## Calculated mean nearest-neighbour distances across crystals that contain palladium

Calculations with PBEsol in VASP 6.6.1 supply the mean nearest-neighbour distances of 14 crystals that contain palladium, which the following table sets side by side. One column, the mean atomic mass, stands apart: the formula determines it, not the calculations.

```
crystal      structure  mean nearest-neighbour distance (Å)  mean atomic mass (u)
Ag2PdH2         I4/mmm                                 1.85                    65
RbInPdO3          Imm2                                 2.09                    59
Co2PdRuSi8        P2/m                                 2.30                    46
Ti3Ga2Pd3B        Amm2                                 2.43                    68
Cu3Pd             Pmmm                                 2.53                    74
ZnAl4Ag2Pd        Amm2                                 2.63                    62
PdPt3Te8           R-3                                 2.71                   143
AuPd2Ge        Heusler                                 2.71                   121
Sr2Au3PdGe4       C222                                 2.72                   116
Cu2Ag3PdSn2         Pm                                 2.75                    99
MgPd3           I4/mmm                                 2.76                    86
NiAg4PdSn2       P-4m2                                 2.76                   104
PdBi2             C2/m                                 2.84                   175
AuPdPb4Sb4        C222                                 2.85                   162
```

Where the mean atomic mass is higher, the mean nearest-neighbour distance tends to be larger too. With a mean atomic mass of 143 u, PdPt3Te8 outranks MgPd3 at 86 u. Its mean nearest-neighbour distance, however, comes out smaller: 2.71 Å for PdPt3Te8 against 2.76 Å for MgPd3. AuPdPb4Sb4 has the largest mean nearest-neighbour distance in the table, 2.85 Å, while Ag2PdH2 has the smallest, 1.85 Å.